# Films that contain magnesium: ionisation energy, mean nearest-neighbour distance and minimum direct gap

The following table contains calculated values of the ionisation energy, mean nearest-neighbour distance and minimum direct gap for 9 films that contain magnesium. The calculations were carried out in VASP with r2SCAN.

```
crystal,crystal structure,film,ionisation energy (eV),mean nearest-neighbour distance (Å),minimum direct gap (eV)
NaMgF3(001),Pnma,5.3 Å,8.182,1.99,6.55
MgZn4S5(11-20),R3m,7.8 Å,6.406,2.29,3.26
MgCd2S3(010),Imm2,6.1 Å,6.330,2.46,2.65
MgSe(110),zinc blende,6.3 Å,6.132,2.51,3.39
Mg2Ge3O8(100),C2/m,9.7 Å,5.642,1.88,4.25
MgPbSeS(11-20),P-6m2,3.9 Å,5.602,2.62,2.43
MgZnO2(010),Pmc2_1,11.2 Å,5.173,1.93,2.19
Mg2PCl(11-20),P-6m2,13.4 Å,5.075,2.54,2.02
Mg3P2(111),Pn-3m,6.9 Å,4.238,2.51,1.82
```

Crystals with a larger minimum direct gap mostly have a higher ionisation energy as well. This does not hold for Mg2Ge3O8(100) and MgZn4S5(11-20). The minimum direct gap of Mg2Ge3O8(100) is larger (4.25 eV against 3.26 eV), but its ionisation energy is lower (5.642 eV against 6.406 eV). The lowest ionisation energy is obtained for Mg3P2(111), with 4.238 eV, and the highest for NaMgF3(001), with 8.182 eV.